## Crystals of space group P1: calculated band gap, mean nearest-neighbour distance and formation energy

We calculated the band gap, mean nearest-neighbour distance and formation energy of 9 crystals of space group P1 with PBEsol, using VASP, and the results are collected in the following table.

```
crystal       band gap (eV)  mean nearest-neighbour distance (Å)  formation energy (eV/atom)
ZrHf2TiO8               2.9                               2.0063                       -3.51
Y2TaNbO8                2.7                               2.0285                       -3.27
La8Se3S5O4              2.1                               2.5933                       -2.68
Li4GeSn3N4O4            1.8                               1.9085                       -1.07
Nb2SbAsO8               1.8                               1.9006                       -2.14
LiAg3C2O6               0.9                               1.5641                       -1.05
ZrHfW2N4O4              0.9                               1.9810                       -1.86
Zr3HfS8                 0.5                               2.5187                       -1.56
Ta2NbW3C5               0.0                               2.1235                       -0.31
```

The formation energy is highest for Ta2NbW3C5 (-0.31 eV/atom) and lowest for ZrHf2TiO8 (-3.51 eV/atom). In general, a larger band gap is accompanied by a lower formation energy. One departure from the trend involves Li4GeSn3N4O4 and ZrHfW2N4O4: Li4GeSn3N4O4 has the larger band gap of the two (1.8 eV versus 0.9 eV) but the higher formation energy (-1.07 eV/atom versus -1.86 eV/atom).

With PBEsol, calculated band gaps are typically lower than their measured counterparts.